Table of lattice parameter b, volume per atom and density for crystals of space group Pm that contain germanium

This table gives the lattice parameter b, volume per atom and density of 11 crystals of space group Pm that contain germanium, as obtained from PBE calculations carried out in VASP 6.6.1.

| crystal | b (Å) | volume per atom (Å³) | density (g/cm³) |
|---|---|---|---|
| Ni2SiGe | 3.219 | 12.583 | 7.196 |
| Hf2Ge3SnN8 | 3.298 | 14.843 | 6.438 |
| Co3PdGe4 | 3.349 | 14.074 | 8.461 |
| CoNi6IrSi4Ge4 | 3.389 | 13.230 | 7.893 |
| Ni2Pd2Si3Ge | 3.426 | 14.026 | 7.209 |
| Pd2SiGe | 3.428 | 15.337 | 8.487 |
| NiPd3Si2Ge2 | 3.514 | 15.168 | 7.929 |
| Pt2SiGe | 3.516 | 15.659 | 13.014 |
| Pd3PtSi2Ge2 | 3.553 | 15.934 | 9.324 |
| Pd4SiGe3 | 3.555 | 16.217 | 8.597 |
| CoPt3Ge4 | 3.683 | 15.900 | 12.202 |

In most cases, a larger volume per atom goes together with a larger lattice parameter b. The trend does not hold for Hf2Ge3SnN8 and CoNi6IrSi4Ge4. Although Hf2Ge3SnN8 has the larger volume per atom of the two (14.843 Å³ against 13.230 Å³), its lattice parameter b is smaller than that of CoNi6IrSi4Ge4 (3.298 Å against 3.389 Å). The mean lattice parameter b is 3.584 Å for the 3 crystals that contain platinum and 3.397 Å for all other entries. The lattice parameter b increases at each step of the series Ni2SiGe 3.219 Å, Pd2SiGe 3.428 Å, Pt2SiGe 3.516 Å, in which one element moves down its group while the rest stays the same.